Below are substitution energy, maximum gap near the Fermi level and distance to the site's neighbours of 9 hafnium-doped crystals. All values were calculated with PBEsol in the unnamed plane-wave code.

```json
[
  {"crystal": "LaLuF6", "crystal structure": "P2/m", "defect": "Hf-doped, cell of 32 atoms", "substitution energy (eV)": 3.70, "max. gap near the Fermi level (eV)": 6.46, "mean distance to neighbours (Å)": 2.2004},
  {"crystal": "Ba3Nb2O8", "crystal structure": "R-3m", "defect": "Hf-doped, cell of 26 atoms", "substitution energy (eV)": 1.97, "max. gap near the Fermi level (eV)": 4.28, "mean distance to neighbours (Å)": 1.9322},
  {"crystal": "LaVO4", "crystal structure": "P2_1/c", "defect": "Hf-doped, cell of 24 atoms", "substitution energy (eV)": 1.25, "max. gap near the Fermi level (eV)": 3.10, "mean distance to neighbours (Å)": 1.9673},
  {"crystal": "SrTa2O6", "crystal structure": "P4/mmm", "defect": "Hf-doped, cell of 36 atoms", "substitution energy (eV)": 0.83, "max. gap near the Fermi level (eV)": 2.26, "mean distance to neighbours (Å)": 2.0621},
  {"crystal": "LiLa2FeO6", "crystal structure": "R-3", "defect": "Hf-doped, cell of 40 atoms", "substitution energy (eV)": 0.31, "max. gap near the Fermi level (eV)": 0.83, "mean distance to neighbours (Å)": 2.4314},
  {"crystal": "LiZrAlPd", "crystal structure": "F-43m", "defect": "Hf-doped, cell of 32 atoms", "substitution energy (eV)": 0.14, "max. gap near the Fermi level (eV)": 0.87, "mean distance to neighbours (Å)": 2.7172},
  {"crystal": "Cu2ZnSnS4", "crystal structure": "I-4", "defect": "Hf-doped, cell of 40 atoms", "substitution energy (eV)": -0.17, "max. gap near the Fermi level (eV)": 0.32, "mean distance to neighbours (Å)": 2.4010},
  {"crystal": "CuInS2", "crystal structure": "I-42d", "defect": "Hf-doped, cell of 32 atoms", "substitution energy (eV)": -0.88, "max. gap near the Fermi level (eV)": 0.23, "mean distance to neighbours (Å)": 2.4188},
  {"crystal": "Ga2O3", "crystal structure": "C2/m", "defect": "Hf-doped, cell of 30 atoms", "substitution energy (eV)": -2.68, "max. gap near the Fermi level (eV)": 2.18, "mean distance to neighbours (Å)": 2.0909}
]
```

Substitution energy tends to be higher where maximum gap near the Fermi level is larger. Hf-doped Ga2O3 and Hf-doped LiLa2FeO6 go against this: Hf-doped Ga2O3 has the larger maximum gap near the Fermi level (2.18 eV against 0.83 eV) but the lower substitution energy (−2.68 eV against 0.31 eV). Mean substitution energy: 1.75 eV for the 3 crystals that contain lanthanum, −0.13 eV for the others.